**Calculated formation energy and density of states near the Fermi level of crystals that contain ruthenium**

This table contains 16 crystals that contain ruthenium together with their formation energy and density of states near the Fermi level, each calculated with PBEsol as implemented in Quantum ESPRESSO.

```
crystal            formation energy (eV/atom)  DOS within 0.2 eV of the Fermi level (states/eV per atom)
Ca2TiRuO6 (Pmm2)                        -2.52                                                      0.329
RuMo2N3 (P-6m2)                         -0.20                                                      0.532
TiNbAl2Ru4 (R-3m)                       -0.69                                                      0.554
RuBiO3 (R3c)                            -0.99                                                      0.622
IrRuSi2 (P2_1)                          -0.64                                                      0.678
Cr3RuCN3 (P3m1)                         -0.34                                                      0.686
Ru2SiGe (Pmc2_1)                        -0.41                                                      0.708
Ru3Mo3P2 (Pm)                           -0.18                                                      0.727
RuGe2 (fluorite)                        -0.04                                                      0.801
NiRu5 (P-6m2)                            0.05                                                      0.950
Ru3Mo5 (C2/m)                            0.16                                                      1.008
Co2Ir2Ru (I4/mmm)                        0.03                                                      1.073
Co3NiRu3 (R3m)                           0.19                                                      1.378
CuRu2 (P4/mmm)                           1.14                                                      1.444
RhRu (Cmmm)                              0.42                                                      1.708
MnRu3 (R-3m)                             0.46                                                      1.809
```

With some exceptions, the crystals with a higher formation energy are also those with a higher density of states near the Fermi level. One deviation concerns RuMo2N3 and IrRuSi2: with -0.20 eV/atom against -0.64 eV/atom, RuMo2N3 has the higher formation energy, yet its density of states near the Fermi level, 0.532 states/eV per atom, is lower than the 0.678 states/eV per atom of IrRuSi2. Of the crystals in the table, CuRu2 has the highest formation energy (1.14 eV/atom) and Ca2TiRuO6 the lowest formation energy (-2.52 eV/atom).